Computed volume per atom and maximum zone-centre phonon frequency without LO shift for crystals of three elements

For 11 crystals of three elements, the table gives the volume per atom and maximum zone-centre phonon frequency without LO shift obtained from SevenNet-l3i5 calculations in SevenNet 0.13.0.

```
crystal          structure  volume per atom (Å³)  max. phonon at Γ, no LO shift (cm⁻¹)
MnFeB8                P2/m                   7.3                                   924
ZnSiN2                R-3m                   8.9                                   775
VFe3N                Pm-3m                  10.2                                   563
Ta2CrN3               Immm                  10.2                                   632
CoNi2Cu              F-43m                  11.0                                   273
Co4Si3Ge                R3                  11.3                                   394
Mg4Hg3O7              R-3m                  11.8                                   572
BaTiO3    cubic perovskite                  13.1                                   455
V6AlAs                Pm-3                  13.7                                   343
Cd3BN3              P4/mmm                  14.1                                  1592
YGaN2               Pmc2_1                  14.9                                   615
```

The maximum zone-centre phonon frequency without LO shift gives no clear indication of the volume per atom here. The largest volume per atom in the table belongs to YGaN2 (14.9 Å³), the smallest to MnFeB8 (7.3 Å³).